**Crystals of space group Cm: transverse speed of sound, Young's modulus and mean nearest-neighbour distance**

Listed below are 12 crystals of space group Cm with their transverse speed of sound, Young's modulus and mean nearest-neighbour distance. The values were calculated in UPET 0.3.1 at the PET-OMat-S level.

| crystal | transverse speed of sound (km/s) | Young's modulus (GPa) | mean nearest-neighbour distance (Å) |
|---|---|---|---|
| Ba3SrPb4 | 1.4 | 31 | 3.41 |
| Ag2HgSnSe2S2 | 1.6 | 39 | 2.54 |
| Al5InAs3P3 | 3.4 | 101 | 2.42 |
| In6PN5 | 2.6 | 115 | 2.21 |
| Si3Ge3Sn2C2 | 3.2 | 128 | 2.14 |
| Si10GeSn | 4.2 | 128 | 2.39 |
| Ga4In2AsN5 | 3.1 | 154 | 2.05 |
| Si3Sn2C3 | 3.8 | 174 | 1.92 |
| Ta2NbPO10 | 3.3 | 177 | 1.80 |
| TiTa5C2N4 | 3.6 | 412 | 2.09 |
| CrW2MoC4 | 4.5 | 583 | 2.15 |
| WMo2C3 | 4.7 | 586 | 2.20 |

Where the Young's modulus was higher, the transverse speed of sound was usually higher too. Ta2NbPO10 and Si10GeSn went against this. With a Young's modulus of 177 GPa, Ta2NbPO10 exceeded Si10GeSn, at 128 GPa, yet the transverse speed of sound of Ta2NbPO10 was 3.3 km/s and thus lower than the 4.2 km/s of Si10GeSn. The highest Young's modulus in the table, 586 GPa, was found for WMo2C3. The lowest, 31 GPa, was found for Ba3SrPb4. The 5 crystals that contain carbon had a mean Young's modulus of 377 GPa, the others one of 106 GPa. Not all of the crystals here are known to be makeable. Calculations of this kind did not decide this, and some exist only on paper.